## Results for aluminium-doped crystals: change in volume per atom, distance to the site's neighbours and substitution energy

For 7 aluminium-doped crystals, the change in volume per atom, distance to the site's neighbours and substitution energy were calculated with PBEsol in the unnamed plane-wave code. The results follow.

```
crystal    crystal structure                      defect  change in volume (%)  mean distance to neighbours (Å)  substitution energy (eV)
Si2Ge2SnC                 Cm  Al-doped, cell of 36 atoms                 −1.74                            2.322                    −0.928
Pd9Sn2Bi              P4/mmm  Al-doped, cell of 24 atoms                 −1.49                            2.765                    −0.525
Mg3Ni3As4              P-43m  Al-doped, cell of 30 atoms                 −0.54                            2.685                     0.655
CoPtO2                  R-3m  Al-doped, cell of 28 atoms                 −0.42                            1.920                    −2.743
MgIn7                  Fm-3m  Al-doped, cell of 32 atoms                 −0.17                            3.248                     0.786
TiTa2Si2              P4/mbm  Al-doped, cell of 30 atoms                  0.63                            2.624                     1.106
MgZnTe2                  R3m  Al-doped, cell of 32 atoms                  1.33                            2.705                     1.039
```

At the two ends of the range in change in volume per atom stand Al-doped MgZnTe2, with 1.33 %, and Al-doped Si2Ge2SnC, with −1.74 %. Crystals with a higher substitution energy tend to have a larger change in volume per atom as well. Al-doped Pd9Sn2Bi and Al-doped CoPtO2 depart from this. Al-doped Pd9Sn2Bi has the higher substitution energy (−0.525 eV against −2.743 eV), yet its change in volume per atom is smaller (−1.49 % against −0.42 %). For the 3 entries that contain magnesium, the mean change in volume per atom comes to 0.21 %. For the rest it is −0.76 %.

The energies refer to neutral defects, with the pure elements as the source and sink of atoms.